## Maximum atomic spin moment and density of states near the Fermi level for a set of single layers

For 8 single layers, the maximum atomic spin moment and density of states near the Fermi level were calculated with LDA (VWN) using FLEUR MaX-R8.1, and the results are collected in the following table. All calculations start from structures relaxed earlier with PBEsol.

```
crystal,max. spin moment of an atom (μB),DOS within 0.2 eV of the Fermi level (states/eV per atom)
CdFePBr,2.558,0.59
MnFePBr,2.290,0.69
Fe2PCl,1.967,0.83
MnTe,1.523,0.71
NiPd5Br2,1.086,1.77
CoBi2Te4,0.720,0.50
HfVS4,0.652,0.58
IrRuCl6,0.584,0.89
```

With 1.77 states/eV per atom, NiPd5Br2 shows the highest density of states near the Fermi level of the set, whereas CoBi2Te4, at 0.50 states/eV per atom, shows the lowest density of states near the Fermi level. Within this set, the maximum atomic spin moment and the density of states near the Fermi level do not follow each other in any clear way.